The data set covers 13 point defects in crystals that contain antimony. For each crystal it gives defect formation energy, outward shift of the neighbours and maximum shift of a host atom, calculated with MACE-MPA-0+D3(BJ) using MACE.

```
crystal       crystal structure                                                                       defect  defect formation energy (eV)  mean outward shift of neighbours (Å)  max. shift of a host atom (Å)
Al2SbP                    P-4m2                                           Al-on-P antisite, cell of 32 atoms                         2.568                                   0.1                          0.178
In2SbAs                    P3m1                                          Sb-on-As antisite, cell of 36 atoms                         0.244                                   0.1                          0.157
MgSb2O6                P4_2/mnm                                    O vacancy (site 1 of 2), cell of 35 atoms                         4.102                                   0.1                          0.228
BiSb3Te6                    R3m                            Te-on-Sb antisite (site 2 of 3), cell of 30 atoms                         0.634                                   0.0                          0.064
Sb2TeSe2                   R-3m  Te-on-Sb antisite, +1% biaxial strain in the (0001) plane, cell of 35 atoms                         0.809                                   0.0                          0.075
Sb4Te5Se                   C2/m                            Se-on-Te antisite (site 1 of 3), cell of 30 atoms                        -0.140                                   0.0                          0.064
Bi3SbTe6                      –                            Te vacancy (site 1 of 6), sheet, cell of 19 atoms                         1.181                                  -0.1                          0.201
BiSb5Te9                   P3m1                                   Te vacancy (site 1 of 9), cell of 44 atoms                         1.396                                  -0.1                          0.158
Bi2Sb2Te3Se3                  –                  Se vacancy (next to 3 Bi and 3 Sb), sheet, cell of 19 atoms                         1.930                                  -0.1                          0.201
Al3SbAsP                     Cm                                          Al-on-Sb antisite, cell of 54 atoms                         1.771                                  -0.1                          0.158
Sb2Te3                     R-3m                                   Te vacancy (6-fold site), cell of 34 atoms                         1.641                                  -0.1                          0.155
In6SbAsP4                  C222                                   In vacancy (next to 4 P), cell of 23 atoms                         3.032                                  -0.2                          0.261
In3SbAs2                   P3m1                                   As vacancy (site 1 of 2), cell of 23 atoms                         1.444                                  -0.5                          1.298
```

Crystals with a larger maximum shift of a host atom mostly have a higher defect formation energy as well. The As vacancy in In3SbAs2 and the Al-on-P antisite in Al2SbP are one exception to this. The maximum shift of a host atom of the As vacancy in In3SbAs2 is larger (1.298 Å against 0.178 Å). Its defect formation energy is lower (1.444 eV against 2.568 eV). The defect formation energy ranges from -0.140 eV for the Se-on-Te antisite in Sb4Te5Se to 4.102 eV for the O vacancy in MgSb2O6. The mean defect formation energy is 2.457 eV for the 3 crystals that contain phosphorus. For the remaining crystals it is 1.324 eV.